Crystals that contain gallium: mean nearest-neighbour distance and band gap

Calculations with VASP 6.6.1 at the PBE+D4 level furnish the mean nearest-neighbour distance and band gap of the 20 crystals that contain gallium collected in the following table. The mean atomic mass requires no calculation, being determined by the composition. With PBE+D4, calculated band gaps tend to fall below the measured values. It should be borne in mind that such calculations say nothing about whether every one of these crystals can be synthesised. Some are purely hypothetical.

| crystal | structure | mean atomic mass (u) | mean nearest-neighbour distance (Å) | band gap (eV) |
|---|---|---|---|---|
| GaAgTeSe | P4/mmm | 96.04 | 2.80 | 0.000 |
| GaAuTeSe | P4/mmm | 118.32 | 2.78 | 0.000 |
| GaAlSb2 | P-4m2 | 85.06 | 2.66 | 0.457 |
| Ga3InTe2Se2 | P3m1 | 92.14 | 2.58 | 0.343 |
| GaTe | P6_3/mmc | 98.66 | 2.55 | 0.000 |
| GaIn2As3 | Imm2 | 87.35 | 2.52 | 0.000 |
| AlGa4SbAs4 | Imm2 | 72.73 | 2.48 | 0.347 |
| GaSe | P6_3/mmc | 74.35 | 2.45 | 0.848 |
| GaAs | zinc blende | 72.32 | 2.45 | 0.478 |
| AlGa2As3 | P3m1 | 65.20 | 2.45 | 0.790 |
| Al2GaCu2 | P3m1 | 50.16 | 2.45 | 0.000 |
| GaInAsP | I2_12_12_1 | 72.61 | 2.44 | 0.544 |
| AlGaIn2S6 | P-6m2 | 51.87 | 2.43 | 0.383 |
| Ga3InAs2P2 | Fmm2 | 66.97 | 2.41 | 0.700 |
| GaS | P6_3/mmc | 50.89 | 2.34 | 1.502 |
| GaBAs2 | P-4m2 | 57.59 | 2.21 | 0.363 |
| AlGaIn2O6 | P-6m2 | 42.23 | 1.97 | 1.769 |
| AlGa2N3 | P3m1 | 34.74 | 1.92 | 2.338 |
| GaInCu2O4 | P-3m1 | 46.95 | 1.91 | 0.420 |
| GaAlN2 | Pmc2_1 | 31.18 | 1.90 | 3.060 |

In most cases, the crystal with the larger mean nearest-neighbour distance of a given pair is the one with the smaller band gap. The tendency does not hold for GaAlSb2 and Al2GaCu2. Although the mean nearest-neighbour distance of GaAlSb2 is larger (2.66 Å as against 2.45 Å), its band gap of 0.457 eV is larger than the 0.000 eV of Al2GaCu2. Likewise, GaSe has a larger mean nearest-neighbour distance than GaBAs2 (2.45 Å and 2.21 Å respectively), but the band gap of GaSe, at 0.848 eV, is larger than that of GaBAs2, at 0.363 eV. A similar mean nearest-neighbour distance does not guarantee a similar band gap: GaInCu2O4 (1.91 Å) and GaAlN2 (1.90 Å) have band gaps of 0.420 eV and 3.060 eV respectively.